# Table: band gaps of crystals of space group C2/m

This table covers 6 crystals of space group C2/m. It shows band gaps. These were computed with PW91, using SIESTA 5.4.2. Before these calculations, the structures had been relaxed with PBE. The mean atomic mass does not depend on the method. It follows from the formula.

```
crystal   band gap (eV)  mean atomic mass (u)
Hf5NbC6           0.000                  88.1
ZrHfN2            0.000                  74.4
CoTc              0.000                  78.0
V2Zn2O7           2.334                  31.3
Ta2Zn2O7          3.433                  55.0
Mg5ZnO6           3.480                  23.6
```

The mean band gap is 3.082 eV for the 3 crystals that contain oxygen, and 0.000 eV for the others. Sort the crystals by mean atomic mass. The band gap then mostly falls along the list. So a higher mean atomic mass tends to go with a smaller band gap. Ta2Zn2O7 and V2Zn2O7 are one exception. The mean atomic mass of Ta2Zn2O7 is higher (55.0 u against 31.3 u). But its band gap is larger (3.433 eV against 2.334 eV).